Crystals of space group P4/nmm: computed band gap, mean nearest-neighbour distance and Debye temperature

This memo covers 11 crystals of space group P4/nmm. For each one the table gives band gap, mean nearest-neighbour distance and Debye temperature, as calculated with PBEsol in Quantum ESPRESSO.

```
crystal  band gap (eV)  mean nearest-neighbour distance (Å)  elastic Debye temperature (K)
SrIF              4.33                               2.7849                          185.1
MgZnO2            2.00                               2.1063                          658.0
TiCu              0.00                               2.5634                          446.6
CaIF              4.05                               2.6453                          207.3
TiVC              0.00                               2.0095                          705.9
YCuAs2            0.00                               2.6502                          365.5
BaIF              3.76                               2.9686                          190.4
HfSnSe            0.00                               2.7772                          285.7
CaClF             5.52                               2.5313                          399.5
SrZnNF            1.37                               2.2679                          317.4
ScAlN2            0.15                               2.0150                          982.9
```

The highest Debye temperature in the table belongs to ScAlN2, at 982.9 K, and the lowest to SrIF, at 185.1 K. In most cases a larger mean nearest-neighbour distance goes along with a lower Debye temperature. Compare TiCu with SrZnNF: TiCu has the larger mean nearest-neighbour distance, 2.5634 Å against 2.2679 Å, and still its Debye temperature is higher, 446.6 K against 317.4 K. PBEsol usually underestimates band gaps compared with measurement.